Calculated basal-plane Drude plasma energy, volume per atom and product of resistivity and mean free path for crystals of three elements

Below, the table shows the basal-plane Drude plasma energy, volume per atom and product of resistivity and mean free path of 16 crystals of three elements, as we calculate them with PBEsol in the unnamed plane-wave code. The column for mean atomic mass needs no calculation, since the formula alone determines it.

```
crystal   structure  basal-plane Drude plasma energy (eV)  mean atomic mass (u)  volume per atom (Å³)  resistivity × mean free path (×10⁻¹⁶ Ω m²)
LaSiGe     P6_3/mmc                                  6.49                    80                22.115                                         8.9
Zr2PdSb3      P-4m2                                  4.45                   109                21.793                                        19.8
CaAl2Ge2      P-3m1                                  2.24                    48                21.134                                        63.5
CaGaC        P4/nmm                                  4.90                    41                17.034                                        11.6
TiMoGe          R3m                                  2.37                    72                16.077                                        21.8
TaVSi        P4/nmm                                  4.31                    87                15.208                                        13.3
LaMo2B2      I4/mmm                                  4.87                    70                15.149                                        19.6
Zn2CuPd      P4/mmm                                  7.83                    75                13.047                                         8.1
NbVB           P3m1                                  4.91                    52                12.779                                         9.0
TiWC            R3m                                  3.13                    81                12.413                                        13.2
Hf2CO          R-3m                                  6.89                    96                11.971                                        12.2
HfTiC2         R-3m                                  3.49                    63                11.078                                        25.2
TaNbN2        P-3m1                                  4.81                    75                10.621                                        15.7
Nb2VN3        P-6m2                                  1.88                    46                 9.938                                        49.9
NbVC2          R-3m                                  5.60                    42                 9.901                                         9.1
Li2PdH2      I4/mmm                                  4.08                    24                 9.569                                        33.4
```

As a rule, the table shows a lower basal-plane Drude plasma energy for crystals whose product of resistivity and mean free path is larger. The trend breaks for Zr2PdSb3 and TiWC. Although the product of resistivity and mean free path of Zr2PdSb3 is larger (19.8 ×10⁻¹⁶ Ω m², compared with 13.2 ×10⁻¹⁶ Ω m² for TiWC), the basal-plane Drude plasma energy of Zr2PdSb3 is higher (4.45 eV, compared with 3.13 eV). Zn2CuPd has the highest basal-plane Drude plasma energy in the table (7.83 eV), and Nb2VN3 has the lowest basal-plane Drude plasma energy (1.88 eV).